I used MACE with MACE-MPA-0+D3(BJ) to calculate the volume per atom, minimum optical phonon frequency, formation energy and maximum zone-centre phonon frequency without LO shift of 13 crystals that contain strontium. The table collects the results.

```json
[
  {"crystal": "SrTi2SnO6 (P4/mmm)", "volume per atom (Å³)": 12.08, "min. optical phonon at Γ (cm⁻¹)": -163.12, "formation energy (eV/atom)": -2.90, "max. phonon at Γ, no LO shift (cm⁻¹)": 760.4},
  {"crystal": "Ba2SrZr3O9 (Cmmm)", "volume per atom (Å³)": 14.96, "min. optical phonon at Γ (cm⁻¹)": -61.30, "formation energy (eV/atom)": -3.45, "max. phonon at Γ, no LO shift (cm⁻¹)": 782.4},
  {"crystal": "Sr2ZrHfO6 (I4/m)", "volume per atom (Å³)": 13.93, "min. optical phonon at Γ (cm⁻¹)": -84.38, "formation energy (eV/atom)": -3.56, "max. phonon at Γ, no LO shift (cm⁻¹)": 793.3},
  {"crystal": "SrCa2Se3 (P-3m1)", "volume per atom (Å³)": 27.02, "min. optical phonon at Γ (cm⁻¹)": 83.80, "formation energy (eV/atom)": -2.13, "max. phonon at Γ, no LO shift (cm⁻¹)": 254.3},
  {"crystal": "SrTiO3 (I4/mcm)", "volume per atom (Å³)": 12.00, "min. optical phonon at Γ (cm⁻¹)": -70.49, "formation energy (eV/atom)": -3.39, "max. phonon at Γ, no LO shift (cm⁻¹)": 824.7},
  {"crystal": "Ba2SrTi3O9 (Amm2)", "volume per atom (Å³)": 12.73, "min. optical phonon at Γ (cm⁻¹)": -87.31, "formation energy (eV/atom)": -3.34, "max. phonon at Γ, no LO shift (cm⁻¹)": 787.4},
  {"crystal": "Sr3ZrTi2O9 (Cmmm)", "volume per atom (Å³)": 12.86, "min. optical phonon at Γ (cm⁻¹)": -199.33, "formation energy (eV/atom)": -3.39, "max. phonon at Γ, no LO shift (cm⁻¹)": 835.9},
  {"crystal": "BaSr2Hf3O9 (P-3m1)", "volume per atom (Å³)": 14.20, "min. optical phonon at Γ (cm⁻¹)": -122.17, "formation energy (eV/atom)": -3.62, "max. phonon at Γ, no LO shift (cm⁻¹)": 810.9},
  {"crystal": "BaSrHf2O6 (Fm-3m)", "volume per atom (Å³)": 14.31, "min. optical phonon at Γ (cm⁻¹)": -126.57, "formation energy (eV/atom)": -3.61, "max. phonon at Γ, no LO shift (cm⁻¹)": 815.1},
  {"crystal": "SrZr2PbO6 (Amm2)", "volume per atom (Å³)": 14.48, "min. optical phonon at Γ (cm⁻¹)": 45.90, "formation energy (eV/atom)": -3.07, "max. phonon at Γ, no LO shift (cm⁻¹)": 742.3},
  {"crystal": "Sr2HfPbO6 (P4/mmm)", "volume per atom (Å³)": 14.63, "min. optical phonon at Γ (cm⁻¹)": -87.35, "formation energy (eV/atom)": -2.73, "max. phonon at Γ, no LO shift (cm⁻¹)": 735.8},
  {"crystal": "SrHfAl2O6 (I-42m)", "volume per atom (Å³)": 10.18, "min. optical phonon at Γ (cm⁻¹)": -221.41, "formation energy (eV/atom)": -3.27, "max. phonon at Γ, no LO shift (cm⁻¹)": 765.8},
  {"crystal": "SrZr2PbO6 (Pmm2)", "volume per atom (Å³)": 14.77, "min. optical phonon at Γ (cm⁻¹)": 51.37, "formation energy (eV/atom)": -3.04, "max. phonon at Γ, no LO shift (cm⁻¹)": 741.8}
]
```

In this table the largest volume per atom belongs to SrCa2Se3, with 27.02 Å³, and the smallest volume per atom to SrHfAl2O6, with 10.18 Å³. The volume per atom tends to grow with the minimum optical phonon frequency, with some exceptions. I note SrTiO3 and BaSrHf2O6 as one departure from the rule. The minimum optical phonon frequency of SrTiO3 (-70.49 cm⁻¹) is higher than that of BaSrHf2O6 (-126.57 cm⁻¹), and still its volume per atom, 12.00 Å³, is smaller than 14.31 Å³. Where the table gives a phonon frequency below zero, the frequency is in fact imaginary. I take this to mean that the structure is not stable in this form.